In this example, the unnamed code and HSEsol were used to calculate the maximum atomic spin moments for 6 crystals that contain tin, and the results are collected in the table below. As a preparation step, all crystal structures were relaxed with PBE+D3(BJ). The mean atomic mass in the table is not a calculated result. It follows directly from the chemical formula.

```
crystal           mean atomic mass (u)  max. spin moment of an atom (μB)
VSnSe4 (P2/m)                    80.92                              1.58
VSnSe4 (P-3m1)                   80.92                              1.34
VSn2Se2S4 (P3m1)                 63.84                              1.23
VSnS4 (P2/m)                     49.65                              1.13
VMo2SnS8 (P-6m2)                 51.50                              1.08
VSnTe4 (P2/m)                   113.34                              1.84
```

Next, compare mean atomic mass and maximum atomic spin moment. In this table, a higher mean atomic mass usually goes along with a larger maximum atomic spin moment. Exceptions do occur, such as VMo2SnS8 compared with VSnS4. With 51.50 u against 49.65 u, VMo2SnS8 has the higher mean atomic mass, but its maximum atomic spin moment (1.08 μB) is smaller than that of VSnS4 (1.13 μB). Splitting the table into two groups helps. Those that contain sulfur, 3 crystals in all, average 1.15 μB in maximum atomic spin moment, compared with 1.59 μB for the rest. A quick scan shows that the maximum atomic spin moment ranges from 1.08 μB for VMo2SnS8 up to 1.84 μB for VSnTe4.